### Calculated outward shift of the neighbours, defect formation energy and maximum shift of a host atom of point defects in crystals that contain aluminium

Listed below are the outward shift of the neighbours, defect formation energy and maximum shift of a host atom of 6 point defects in crystals that contain aluminium. All values are calculated, with PBEsol as the method and the unnamed code as the program.

| crystal | crystal structure | defect | mean outward shift of neighbours (Å) | defect formation energy (eV) | max. shift of a host atom (Å) |
|---|---|---|---|---|---|
| Al2Ga4As5N | Pm | As-on-Ga antisite (site 1 of 4), cell of 24 atoms | 0.09 | 1.466 | 0.25 |
| NbAlO4 | Pbcn | Nb-on-Al antisite, cell of 48 atoms | 0.11 | 2.770 | 0.24 |
| AlGa3In2As6 | Cm | Ga-on-In antisite (site 1 of 2), cell of 36 atoms | -0.13 | -0.328 | 0.15 |
| AlGa | Pm | Al vacancy (next to 8 Al and 4 Ga), cell of 31 atoms | -0.06 | 0.478 | 0.14 |
| ThAl3 | P6_3/mmc | Al vacancy, cell of 23 atoms | -0.02 | 1.040 | 0.05 |
| MgAl3B8 | Pmmm | Mg-on-Al antisite (site 2 of 2), cell of 48 atoms | 0.03 | -0.421 | 0.03 |

The table shows a tendency for defect formation energy and outward shift of the neighbours to increase together, though not without exceptions. One departure from the trend concerns the Al vacancy in AlGa and the Mg-on-Al antisite in MgAl3B8. With a defect formation energy of 0.478 eV, the Al vacancy in AlGa lies above the Mg-on-Al antisite in MgAl3B8 at -0.421 eV, but its outward shift of the neighbours, -0.06 Å, is smaller than that of the Mg-on-Al antisite in MgAl3B8, 0.03 Å. The outward shift of the neighbours ranges from -0.13 Å for the Ga-on-In antisite in AlGa3In2As6 to 0.11 Å for the Nb-on-Al antisite in NbAlO4. The defects are neutral, and their energies refer to atoms exchanged with the pure elements.